## Calculated band gaps of crystals of space group I4_1/a that contain oxygen

For 10 crystals of space group I4_1/a that contain oxygen, band gaps were computed. The method was LDA, and the program was GPAW. The table shows the results. The structures used here come from a relaxation with PBEsol. That step came first. No calculation is needed for the mean atomic mass. The formula gives it.

| crystal | band gap (eV) | mean atomic mass (u) |
|---|---|---|
| WPbO4 | 2.992 | 75.84 |
| AuReO4 | 0.804 | 74.53 |
| MoPbO4 | 2.452 | 61.19 |
| AgReO4 | 1.742 | 59.68 |
| ZrHfO4 | 4.175 | 55.62 |
| BaMoO4 | 3.930 | 49.55 |
| LaNbO4 | 4.097 | 49.30 |
| ZrGeO4 | 3.843 | 37.98 |
| ZrTiO4 | 3.128 | 33.85 |
| ZrSiO4 | 4.198 | 30.55 |

ZrSiO4 has the largest band gap in the table, 4.198 eV. The smallest band gap belongs to AuReO4, with 0.804 eV. A higher mean atomic mass mostly goes with a smaller band gap.

ZrHfO4 and ZrTiO4 break the trend. The mean atomic mass is higher for ZrHfO4 (55.62 u) than for ZrTiO4 (33.85 u). The band gap is larger for ZrHfO4 (4.175 eV) than for ZrTiO4 (3.128 eV). 4 crystals contain zirconium. Their mean band gap is 3.836 eV. For the others it is 2.670 eV. The band gaps here come from LDA. Such band gaps are usually smaller than measured ones.